# Results for tin-doped crystals: gap between filled and empty levels and maximum atomic spin moment

For 11 tin-doped crystals, gap between filled and empty levels and maximum atomic spin moment were calculated with HSE06 in the unnamed plane-wave code and are given in the table. These calculations used structures relaxed previously with r2SCAN.

| crystal | crystal structure | defect | gap between filled and empty levels (eV) | max. spin moment of an atom (μB) |
|---|---|---|---|---|
| MnAlO3 | P-1 | Sn-doped, cell of 30 atoms | 1.9 | 4.01 |
| Nb2O5 | Pbam | Sn-doped, cell of 28 atoms | 2.1 | 0.72 |
| ScNbO4 | P2/c | Sn-doped, cell of 48 atoms | 0.3 | 0.36 |
| LuVO4 | I4_1/a | Sn-doped, cell of 24 atoms | 0.1 | 0.27 |
| Ca2Nb2O7 | Fd-3m | Sn-doped, cell of 44 atoms | 0.0 | 0.25 |
| Ga2SeS2 | I4_1md | Sn-doped, cell of 30 atoms | 0.9 | 0.23 |
| GaBO3 | R-3c | Sn-doped, cell of 40 atoms | 1.1 | 0.22 |
| AlGaB4N6 | Cm | Sn-doped, cell of 72 atoms | 1.1 | 0.19 |
| Zn3Al2Se6 | R3 | Sn-doped, cell of 44 atoms | 0.7 | 0.17 |
| YAlO3 | R32 | Sn-doped, cell of 40 atoms | 1.3 | 0.16 |
| InAg2BiS4 | Pmn2_1 | Sn-doped, cell of 32 atoms | 0.2 | 0.14 |

In maximum atomic spin moment, the table spanned 0.14 μB (Sn-doped InAg2BiS4) to 4.01 μB (Sn-doped MnAlO3). The data gave no sign of a clear link between gap between filled and empty levels and maximum atomic spin moment.